Crystals that contain germanium: band gaps

This brief covers 10 crystals that contain germanium. The band gaps in the table come from my PBEsol calculations in GPAW 26.7.0. All calculations start from structures relaxed with PBE. Mean atomic masses come from the chemical formulas and are not part of the computed results.

| crystal | structure | band gap (eV) | mean atomic mass (u) |
|---|---|---|---|
| YMn6GeSn5 | P-6m2 | 0.000 | 83.4 |
| Si2GeSnO8 | C2 | 2.967 | 31.3 |
| GeSnBi2O7 | Imma | 2.474 | 65.6 |
| Si2GeN4 | P2_1/m | 3.417 | 26.4 |
| GeTe2 | rutile | 0.000 | 109.3 |
| SiGe2Sn | Cm | 0.000 | 73.0 |
| GeSnPbC | P3m1 | 0.000 | 102.6 |
| Ge2SnN4 | Pm | 0.840 | 45.7 |
| ZrGeO4 | Cmmm | 1.212 | 38.0 |
| WGeO5 | Pmma | 0.000 | 48.1 |

For the 3 entries that contain silicon, the mean band gap comes to 2.128 eV. For the others it is 0.647 eV. Crystals with a larger band gap mostly have a lower mean atomic mass, though not in every case. Compare GeSnBi2O7 with Ge2SnN4: GeSnBi2O7 has the larger band gap (2.474 eV versus 0.840 eV), but a mean atomic mass (65.6 u) that is higher than that of Ge2SnN4 (45.7 u).